Computed distance to the site's neighbours and change in volume per atom in a set of point defects in crystals that contain molybdenum

Calculations with rev-vdW-DF2 in VASP 6.6.1 gave the distance to the site's neighbours and change in volume per atom of 13 point defects in crystals that contain molybdenum, which are collected in the table.

| crystal | crystal structure | defect | mean distance to neighbours (Å) | change in volume (%) |
|---|---|---|---|---|
| WMo3Te5Se3 | P3m1 | Bi-doped, cell of 36 atoms | 2.9013 | 0.0 |
| TaMoTe2Se2 | P3m1 | 12.5% Bi, +1.2% biaxial strain in the (0001) plane | 2.8917 | -1.0 |
| W3MoTe2Se6 | P3m1 | Sb-doped, cell of 36 atoms | 2.8866 | 2.2 |
| Mo4Te7S | P3m1 | Sn-doped, cell of 36 atoms | 2.8682 | 2.9 |
| Mo2Te3S | P3m1 | 16.7% Sb | 2.8398 | -1.4 |
| W3MoTe8 | Pm | 12.5% Br | 2.7804 | -0.6 |
| NbMoTe4 | P-6m2 | 25% Sb, +2.4% biaxial strain in the (0001) plane | 2.7647 | -1.0 |
| WMoTe4 | P-6m2 | 25% Br | 2.7464 | -2.7 |
| Mo4Te5Se3 | Pm | 12.5% Al | 2.6798 | 3.0 |
| MoTe2 | P6_3/mmc | Fe-doped, +2% biaxial strain in the (0001) plane, cell of 24 atoms | 2.6427 | -0.9 |
| TiMoTe3Se | P3m1 | Br-doped, cell of 24 atoms | 2.6358 | -0.2 |
| Mo2Te3Se | P3m1 | 8.33% As, +1.5% biaxial strain in the (0001) plane | 2.5405 | -2.6 |
| W2Mo2SeS7 | P3m1 | 4.76% P | 2.4188 | -0.6 |

A plot of the distance to the site's neighbours against the change in volume per atom for these crystals would show no clear trend. Of all entries, Bi-doped WMo3Te5Se3 has the largest distance to the site's neighbours (2.9013 Å) and W2Mo2SeS7 with 4.76% P the smallest (2.4188 Å).